For 6 crystals of three elements, formation energy, volume per atom and density were calculated with rev-vdW-DF2 using VASP. The results are tabulated below. Mean atomic masses follow from the chemical formulas and are not results of the calculations.

\begin{tabular}{lrrrrr}
\hline
crystal & structure & formation energy (eV/atom) & mean atomic mass (u) & volume per atom (Å³) & density (g/cm³) \\
\hline
BiSbS3 & P3m1 & -0.402 & 85.38 & 25.7 & 5.5 \\
W2Te3Se & P-3m1 & -0.155 & 138.24 & 24.2 & 9.5 \\
Ti2TeSe3 & P3m1 & -0.919 & 76.71 & 23.3 & 5.5 \\
VCrCl6 & R3 & -1.329 & 39.45 & 22.1 & 3.0 \\
ReMo3Se8 & Pmm2 & -0.541 & 92.15 & 20.4 & 7.5 \\
ScBN2 & R32 & -1.145 & 20.95 & 11.4 & 3.0 \\
\hline
\end{tabular}

The formation energy is highest for W2Te3Se, at -0.155 eV/atom, and lowest for VCrCl6, at -1.329 eV/atom. Crystals with a higher mean atomic mass mostly have a higher formation energy. Against this tendency, VCrCl6 has a higher mean atomic mass than ScBN2 (39.45 u against 20.95 u) and still a lower formation energy (-1.329 eV/atom against -1.145 eV/atom). The mean formation energy is -0.538 eV/atom for the 3 crystals that contain selenium and -0.959 eV/atom for the remainder.